These are calculated values, not measured ones: maximum zone-centre phonon frequency without LO shift, longitudinal speed of sound and Debye temperature for 13 crystals that contain nickel, computed with PBEsol using Quantum ESPRESSO.

| crystal | structure | max. phonon at Γ, no LO shift (cm⁻¹) | longitudinal speed of sound (km/s) | elastic Debye temperature (K) |
|---|---|---|---|---|
| NiCu2 | fluorite | 274.03 | 4.327 | 137.4 |
| Cs2NiF6 | Fm-3m | 627.40 | 2.587 | 164.9 |
| K2NiCl4 | P4/mmm | 370.45 | 3.348 | 212.1 |
| TlNi2S2 | I4/mmm | 316.11 | 3.378 | 213.7 |
| NiCu2Hg | P4/mmm | 225.08 | 4.424 | 311.6 |
| YNiSb | half-Heusler | 201.96 | 5.052 | 354.1 |
| MgNiAs | half-Heusler | 288.98 | 5.327 | 366.4 |
| ScInNi2 | Heusler | 247.45 | 5.229 | 371.1 |
| TiGaNi2 | Heusler | 255.02 | 5.760 | 391.8 |
| Ni2Si | I4/mmm | 415.66 | 6.175 | 401.9 |
| ZrNiGe | half-Heusler | 254.24 | 5.977 | 442.6 |
| NiPdSi2 | Pmn2_1 | 435.95 | 6.236 | 447.3 |
| Al3NiIrRu | P4mm | 407.58 | 6.286 | 505.9 |

Al3NiIrRu has the highest Debye temperature in the table at 505.9 K, and NiCu2 the lowest Debye temperature at 137.4 K. There is a tendency for the Debye temperature to be higher where the longitudinal speed of sound is higher. NiCu2 has a higher longitudinal speed of sound than K2NiCl4 (4.327 km/s vs. 3.348 km/s), yet the Debye temperature of NiCu2 is lower: 137.4 K vs. 212.1 K.